# A survey of band gaps in crystals of space group Immm that contain oxygen

Here we compare 16 crystals of space group Immm that contain oxygen in terms of their band gaps. The values were computed with r2SCAN+rVV10, using VASP. The crystal structures had been relaxed beforehand with r2SCAN. The mean atomic mass is included for reference. It comes from the formula, not from the calculations.

```
crystal    mean atomic mass (u)  band gap (eV)
Si2GeSnO8                  31.3          3.329
HfSi3O8                    32.6          4.260
HfSi2GeO8                  36.3          3.265
NbV2SnO8                   36.8          0.000
TiNb3O8                    37.9          0.000
Sc2TaNbO8                  41.0          2.648
Y2TaNbO8                   48.3          2.732
Mo3PbO8                    51.9          0.000
Sn3PbO8                    57.6          0.714
Hf3SiO8                    57.6          3.318
W3SiO8                     59.0          0.000
Hf3TiO8                    59.3          2.972
Hf3GeO8                    61.3          2.852
Lu2TaNbO8                  62.6          2.750
Hf3SnO8                    65.2          3.325
Sr2PbO3                    71.7          0.000
```

Knowing the mean atomic mass of a crystal here tells us little about its band gap, since the two do not appear to be related in any clear way.